Crystals that contain niobium: calculated density, density of states near the Fermi level, formation energy and volume per atom

For 10 crystals that contain niobium, the density, density of states near the Fermi level, formation energy and volume per atom were calculated with PBE, using VASP. The results are given in the following table.

```
crystal     structure  density (g/cm³)  DOS within 0.2 eV of the Fermi level (states/eV per atom)  formation energy (eV/atom)  volume per atom (Å³)
Nb4VN5          P-6m2              7.7                                                      0.135                       -1.06                  10.7
ScNbB4           Pmmm              5.3                                                      0.122                       -0.90                   9.5
TaNbCN             Cm             11.1                                                      0.526                       -0.72                  11.2
HfNb3Si3Ge         Pm              7.8                                                      0.572                       -0.55                  16.2
NbMoSe4          Cmmm              6.2                                                      0.771                       -0.44                  22.6
ZrNbSi2          Pmmm              5.9                                                      0.579                       -0.43                  17.0
TiNb3Ru4         Cmmm              9.8                                                      1.041                       -0.35                  15.6
TaNbMnCr3         R3m              9.8                                                      1.391                       -0.10                  13.7
NbMo             Cmmm              9.3                                                      0.638                       -0.08                  16.8
TaNb        CsCl type             12.5                                                      1.501                        0.00                  18.2
```

- The formation energy and the density of states near the Fermi level tended to rise together: where the formation energy was higher, the density of states near the Fermi level was usually higher as well.
- An exception to this tendency was NbMo: its formation energy was higher than that of TiNb3Ru4 (-0.08 eV/atom against -0.35 eV/atom), yet its density of states near the Fermi level was lower (0.638 states/eV per atom against 1.041 states/eV per atom).
- The highest formation energy in the table was found for TaNb (0.00 eV/atom), the lowest for Nb4VN5 (-1.06 eV/atom).